The surface energy, work function and density of states near the Fermi level of films that contain silicon

The table collects calculated surface energy, work function and density of states near the Fermi level for 8 films that contain silicon. The method was r2SCAN, and the program GPAW 26.7.0.

| crystal | crystal structure | film | surface energy (J/m²) | work function (eV) | DOS within 0.2 eV of the Fermi level (states/eV per atom) |
|---|---|---|---|---|---|
| Pd6Si2Ge(10-10) | P-62m | 17.0 Å | 1.485 | 4.65 | 0.21 |
| NiPdSi2(110) | Pmm2 | 4.6 Å | 0.863 | 4.87 | 0.26 |
| PdPtSi2(010) | P2_1/m | 7.1 Å | 1.528 | 4.86 | 0.34 |
| PtSi(001) | Pnma | 8.9 Å | 1.584 | 4.92 | 0.34 |
| Co2NiSi6(100) | I4/mmm | 3.8 Å | 1.704 | 4.79 | 0.43 |
| CoPtSi2(010) | Pmc2_1 | 5.9 Å | 2.201 | 4.68 | 0.44 |
| NbWSi4(100) | Cmmm | 9.1 Å | 2.229 | 4.14 | 0.49 |
| CoNiSi2(010) | Pmn2_1 | 15.5 Å | 2.845 | 5.00 | 0.50 |

Of all the crystals listed, CoNiSi2(010) has the largest work function (5.00 eV) and NbWSi4(100) the smallest (4.14 eV). There is no obvious connection here between work function and density of states near the Fermi level. Compare Pd6Si2Ge(10-10) and CoPtSi2(010). Their work function is almost equal, at 4.65 eV and 4.68 eV, whereas the density of states near the Fermi level is 0.21 states/eV per atom for the one and 0.44 states/eV per atom for the other. Dividing the table into the 3 crystals that contain nickel and those that do not gives mean work function values of 4.89 eV and 4.65 eV respectively.